# The density and lattice parameter a of crystals of the WC type

The following table contains the density and lattice parameter a of 12 crystals of the WC type. These values were obtained by calculation with r2SCAN, run in GPAW. The column of mean atomic mass followed from the formula alone and was not part of the calculated results.

```
crystal  density (g/cm³)  a (Å)  mean atomic mass (u)
AuPt              19.618  2.812                196.03
TiTa              10.601  2.923                114.41
AlPt              12.296  2.958                111.03
TaS               11.488  3.271                106.50
TaN               15.007  2.938                 97.48
ZrTi               5.652  3.105                 69.55
LiPd               6.792  2.780                 56.68
TiCu               6.504  2.698                 55.71
NbN                8.203  2.950                 53.46
GeS                4.426  3.592                 52.34
TiN                5.231  2.890                 30.94
SiC                3.685  2.855                 20.05
```

The values did not reveal any clear connection between the mean atomic mass and the lattice parameter a. The largest lattice parameter a in the table was that of GeS (3.592 Å), and the smallest was that of TiCu (2.698 Å).